**Point defects in crystals that contain iodine: maximum shift of a host atom, outward shift of the neighbours and defect formation energy**

This covers 12 point defects in crystals that contain iodine. The maximum shift of a host atom, outward shift of the neighbours and defect formation energy in the table were all obtained from MACE-MPA-0 calculations in MACE.

```
crystal,crystal structure,defect,max. shift of a host atom (Å),mean outward shift of neighbours (Å),defect formation energy (eV)
Mg2AsI,R3m,"As vacancy, cell of 27 atoms",1.17,-0.167,2.120
RbI,rock salt,"Rb vacancy, cell of 31 atoms",0.12,0.121,-0.862
Ba2SbI,P3m1,"Sb-on-I antisite, cell of 36 atoms",0.26,-0.216,2.604
Cs2RbI3,I4/mmm,"Cs-on-Rb antisite, cell of 30 atoms",0.10,0.090,-0.120
KTlI2,P4/mmm,"K-on-Tl antisite, cell of 32 atoms",0.03,0.023,-1.572
Cs2SnI6,Fm-3m,"I vacancy, cell of 35 atoms",0.26,0.250,0.611
CsI,rock salt,"I vacancy, cell of 31 atoms",0.11,0.106,-0.333
Li2ICl,R-3m,"I vacancy, cell of 27 atoms",0.30,0.292,2.128
Tl3ICl2,P-6m2,"I vacancy, cell of 23 atoms",0.31,0.042,1.522
BaI2,P-62m,"I vacancy (4-fold site), cell of 26 atoms",0.54,0.051,-0.624
Cd2PI,P3m1,"P vacancy, cell of 35 atoms",2.68,-0.302,0.117
TlGeI3,Cmcm,"I vacancy (site 2 of 2), cell of 29 atoms",0.38,0.326,1.463
```

In this set, knowing the outward shift of the neighbours doesn't tell you much about the maximum shift of a host atom. The outward shift of the neighbours ranges from -0.302 Å for the P vacancy in Cd2PI up to 0.326 Å for the I vacancy in TlGeI3.

All defects here are neutral. Their energies assume atoms are exchanged with the pure elements.